For 7 titanium-doped crystals, the distance to the site's neighbours, change in volume per atom and substitution energy were calculated with PBE, using the unnamed code, and are collected in the table that follows.

| crystal | crystal structure | defect | mean distance to neighbours (Å) | change in volume (%) | substitution energy (eV) |
|---|---|---|---|---|---|
| ZrHf2CN2 | P3m1 | Ti-doped, cell of 24 atoms | 2.276 | -1.27 | 0.291 |
| HfOs2 | P6_3/mmc | Ti-doped, cell of 36 atoms | 3.067 | -0.45 | 0.539 |
| Ta2NbGe6 | C222 | Ti-doped, cell of 36 atoms | 2.795 | -0.18 | -0.686 |
| Ta3S2 | Aem2 | Ti-doped, cell of 40 atoms | 2.430 | -0.13 | -0.360 |
| TaNb3Sb4 | Cm | Ti-doped, cell of 32 atoms | 2.795 | -0.12 | -0.493 |
| YAlInN3 | P3m1 | Ti-doped, cell of 54 atoms | 2.209 | 0.30 | -0.606 |
| HfV2 | cubic Laves | Ti-doped, cell of 24 atoms | 2.731 | 1.23 | 0.311 |

For these crystals, knowing the change in volume per atom tells us little about the distance to the site's neighbours. The change in volume per atom ranges from -1.27 % for Ti-doped ZrHf2CN2 to 1.23 % for Ti-doped HfV2.

The energies quoted are those of neutral defects, for atoms exchanged with the pure elements.